# Computed band gap and energy above the bulk of sheets that contain yttrium

Listed are 6 sheets that contain yttrium with their band gap and energy above the bulk, all calculated with PBE+D3(BJ) as implemented in GPAW 26.7.0.

| crystal | form | band gap (eV) | energy above the bulk (J/m²) |
|---|---|---|---|
| YIO | single layer | 3.53 | 0.30 |
| YCI | single layer | 0.00 | 0.28 |
| Y2BBr2N | single layer | 0.00 | 0.25 |
| YCl | single layer | 0.00 | 0.23 |
| YInTe2Cl2 | 2 layers | 1.46 | 0.23 |
| YBiI6 | single layer | 3.08 | 0.20 |

Averaged over the 3 crystals that contain iodine, the band gap is 2.20 eV, compared with 0.49 eV for the rest. Sorting by band gap does not bring the energies above the bulk into any clear order.